We calculated the distance to the site's neighbours and change in volume per atom of 17 point defects in crystals that contain nickel with PET-OMAD-S, using UPET 0.3.1, and collect the results here.

| crystal | crystal structure | defect | mean distance to neighbours (Å) | change in volume (%) |
|---|---|---|---|---|
| Al8NiCuMo2 | P4/mmm | Sn-doped, cell of 24 atoms | 2.8780 | 1.49 |
| In3Ni5AgAu7 | Amm2 | Al-doped, cell of 32 atoms | 2.7913 | -1.25 |
| NbAl2Ni | I-4m2 | 11.1% Ta | 2.7235 | -0.03 |
| AlNiCu | P3m1 | 11.1% Cd | 2.6805 | 2.79 |
| AlNiCuAg | F-43m | In-doped, cell of 32 atoms | 2.6596 | 1.58 |
| Al3NiCu | P3m1 | Si-doped, cell of 30 atoms | 2.6322 | -0.60 |
| Al3Ni | R-3m | 3.7% Cd | 2.6286 | 1.22 |
| Ni3PtSi2Ge2 | P4mm | 12.5% Al, −1% biaxial strain in the (001) plane | 2.6163 | 0.44 |
| Hf2NiPtGe2 | R3m | Ga-doped, cell of 24 atoms | 2.5882 | 0.17 |
| CdNi3C | Pm-3m | Ga-doped, cell of 40 atoms | 2.5852 | -0.74 |
| Ni3Cu3Sb2 | P-4m2 | 25% Si | 2.5429 | -4.14 |
| CoNiSi4 | R-3m | Al-doped, cell of 24 atoms | 2.5326 | 0.77 |
| CoNiSi2 | Pmn2_1 | 6.25% Sb, −1.5% biaxial strain in the (100) plane | 2.5269 | 2.26 |
| Co2NiSi6 | P-3m1 | 4.17% In | 2.4550 | 2.03 |
| Ni2Si | Pnma | 12.5% Al | 2.4494 | 0.53 |
| CoNi3Si8 | Pmmm | Sb-doped, cell of 24 atoms | 2.4457 | 4.10 |
| NiMoP | P-62m | As-doped, cell of 27 atoms | 2.2891 | 1.13 |

- Of all the crystals listed, Sn-doped Al8NiCuMo2 has the largest distance to the site's neighbours (2.8780 Å) and As-doped NiMoP the smallest (2.2891 Å).
- We see no clear trend linking the distance to the site's neighbours to the change in volume per atom in this set.
- If we split the table, the 6 crystals that contain aluminium come to a mean distance to the site's neighbours of 2.7004 Å, compared with 2.5293 Å for the remaining ones.
- A similar distance to the site's neighbours does not mean a similar change in volume per atom. For Ni3Cu3Sb2 with 25% Si and CoNiSi2 with 6.25% Sb the distance to the site's neighbours is 2.5429 Å and 2.5269 Å, but the change in volume per atom is -4.14 % and 2.26 %.